# Table of electron affinity and ionisation energy for films with (110) faces

The following entries cover 13 films with (110) faces. Their electron affinity and ionisation energy are calculated values, obtained with HSE06@PBE in GPAW. Structural relaxation had been carried out earlier with LDA.

| crystal | crystal structure | film | electron affinity (eV) | ionisation energy (eV) |
|---|---|---|---|---|
| AlAgTe2(110) | I-42d | 13.2 Å | 3.69 | 5.803 |
| CdTe(110) | zinc blende | 13.6 Å | 3.59 | 5.604 |
| SrF2(110) | fluorite | 12.0 Å | 0.74 | 8.276 |
| NbBO4(110) | I4_1/amd | 4.4 Å | 4.45 | 8.992 |
| ZnTe(110) | zinc blende | 8.5 Å | 2.87 | 5.589 |
| RbBr(110) | CsCl type | 5.6 Å | 1.23 | 6.100 |
| Si2N2O(110) | Cmc2_1 | 18.7 Å | 2.37 | 7.674 |
| KNa2TlH4(110) | – | 10 Å, Tl at the surface | 1.61 | 3.797 |
| ZrHfO4(110) | I4_1/a | 7.1 Å | 1.33 | 6.878 |
| PbSe(110) | rock salt | 8.7 Å | 3.41 | 4.913 |
| K2Se3(110) | Cmc2_1 | 6.0 Å | 2.47 | 4.763 |
| AgGaS2(110) | I-42d | 5.9 Å | 4.08 | 6.775 |
| ZrSiO4(110) | I4_1/amd | 4.6 Å | 3.00 | 9.014 |

The values give no sign of a systematic link between the electron affinity and the ionisation energy. In this table the largest electron affinity belongs to NbBO4(110) (4.45 eV) and the smallest to SrF2(110) (0.74 eV).